The longitudinal speed of sound, density and Poisson's ratio given here for 9 crystals that contain niobium were calculated, with PET-OMat-S as the method and UPET 0.3.1 as the code.

```
crystal     structure  longitudinal speed of sound (km/s)  density (g/cm³)  Poisson's ratio
NbSi3C4          P3m1                               9.047             4.08            0.274
NbP           WC type                               7.308             6.34            0.239
Zr2Nb4C3        P-3m1                               6.062             7.17            0.342
ZrNb4N5          C2/m                               7.210             7.82            0.324
TiNbCo4           R3m                               6.319             8.38            0.272
HfNbRu4Si4     P4/mmm                               5.699             8.54            0.361
NbCo6W          P-6m2                               6.032            11.11            0.278
TaNbC            P2/m                               5.624            11.20            0.303
Ta3NbW4          Pmmm                               4.421            16.63            0.362
```

At the top of the range in longitudinal speed of sound sits NbSi3C4 with 9.047 km/s, and at the bottom Ta3NbW4 with 4.421 km/s. In most cases, the crystal with the higher longitudinal speed of sound has the lower density. An example that does not fit is ZrNb4N5, whose longitudinal speed of sound (7.210 km/s) is higher than that of Zr2Nb4C3 (6.062 km/s), although its density (7.82 g/cm³) is higher than that of Zr2Nb4C3 (7.17 g/cm³).